Calculated band gaps across crystals of space group Cm

Using PBE+D2 in Quantum ESPRESSO, we calculated the band gaps of 10 crystals of space group Cm, and the results are listed below. Before these calculations, the crystal structures were relaxed with PBE. For mean atomic mass, the formula is all that is needed, so this column is not a calculated property.

```
crystal        band gap (eV)  mean atomic mass (u)
In5Sb2As3               0.00                   104
AlGa5In2As6N2           0.00                    68
Mg3Cd3Se4S2             1.47                    66
K4P3I3                  1.92                    63
B3SbAs2                 0.90                    51
K4P3Br3                 1.89                    49
Zn2CdO3                 0.22                    49
TiMoH                   0.00                    48
CdCu2O3                 0.00                    48
SiGeN2O                 3.42                    29
```

In this table, mean atomic mass and band gap show no clear relation to each other.